For 10 films with (11-20) faces I calculated the ionisation energy, electron affinity and band gap with rSCAN, running the calculations in GPAW. The results are in the table that follows. All structures come from an earlier relaxation with PBEsol.

| crystal | crystal structure | film | ionisation energy (eV) | electron affinity (eV) | band gap (eV) |
|---|---|---|---|---|---|
| GeTe(11-20) | R3m | 10.4 Å | 4.88 | 4.2 | 0.6 |
| GaAlN2(11-20) | R-3m | 8.8 Å | 4.92 | 4.2 | 0.7 |
| In2CS(11-20) | R3m | 7.6 Å | 5.12 | 4.3 | 0.8 |
| Zn5Si5Te2C5S3(11-20) | – | 8 Å, Te at the surface | 4.70 | 3.9 | 0.8 |
| In2SbAs(11-20) | P3m1 | 8.9 Å | 5.18 | 3.9 | 1.3 |
| CdSnAs2(11-20) | R-3m | 4.0 Å | 5.33 | 4.0 | 1.4 |
| CuCl(11-20) | wurtzite | 9.3 Å | 5.41 | 3.8 | 1.7 |
| ZnHgSeS(11-20) | P3m1 | 8.0 Å | 5.95 | 4.3 | 1.7 |
| Zn3Te2S(11-20) | P3m1 | 8.3 Å | 5.69 | 3.4 | 2.3 |
| CsNbF6(11-20) | R-3 | 4.0 Å | 9.95 | 3.7 | 6.2 |

I find the highest ionisation energy for CsNbF6(11-20), 9.95 eV, and the lowest for Zn5Si5Te2C5S3(11-20), 4.70 eV. Crystals with a higher ionisation energy mostly have a larger band gap as well. GaAlN2(11-20) and Zn5Si5Te2C5S3(11-20) go against this: with 4.92 eV against 4.70 eV, GaAlN2(11-20) has the higher ionisation energy, while its band gap (0.7 eV) is smaller than that of Zn5Si5Te2C5S3(11-20) (0.8 eV).